## Results for crystals of space group Pmma, volume per atom and density

For 11 crystals of space group Pmma, I calculated volume per atom and density with SevenNet-0 in SevenNet, and the table collects them.

```
crystal,volume per atom (Å³),density (g/cm³)
Sr6SiGeO2,26.26,4.163
Si2GeSn,24.33,4.223
ZrSiO4,23.74,2.137
SiGe,21.86,3.825
TiSiO4,20.83,1.860
ScHfGa4,17.77,7.824
ZrTaSi4,15.94,6.675
HfTaSi4,15.75,8.290
IrW,15.21,20.525
IrMo,15.04,15.911
TiTaSi4,14.73,6.411
```

- By and large, the volume per atom is smaller for crystals whose density is higher.
- An exception shows up with Sr6SiGeO2, whose density of 4.163 g/cm³ is higher than that of TiSiO4 (1.860 g/cm³). Its volume per atom, 26.26 Å³, is nonetheless larger than the 20.83 Å³ of TiSiO4.
- With a mean atomic mass of 65.84 u against 23.32 u, the atoms of Sr6SiGeO2 are heavier than those of TiSiO4. That alone explains why Sr6SiGeO2 ends up denser even though each atom takes up more room.
- The same thing happens with HfTaSi4 and TiTaSi4. Although HfTaSi4 has a higher density (8.290 g/cm³ vs. 6.411 g/cm³), its volume per atom is larger, with 15.75 Å³ for HfTaSi4 against 14.73 Å³ for TiTaSi4.
- The reason HfTaSi4 is denser than TiTaSi4 despite its larger volume per atom is the mean atomic mass, 78.63 u for HfTaSi4 against 56.86 u for TiTaSi4. Since density is that mass divided by the volume per atom, this difference outweighs the larger volume.
- Mean volume per atom: 24.15 Å³ for the 3 crystals that contain germanium, 17.38 Å³ for all the others.
- Going down the group in TiTaSi4 14.73 Å³, ZrTaSi4 15.94 Å³, HfTaSi4 15.75 Å³, the volume per atom doesn't change in one direction all the way.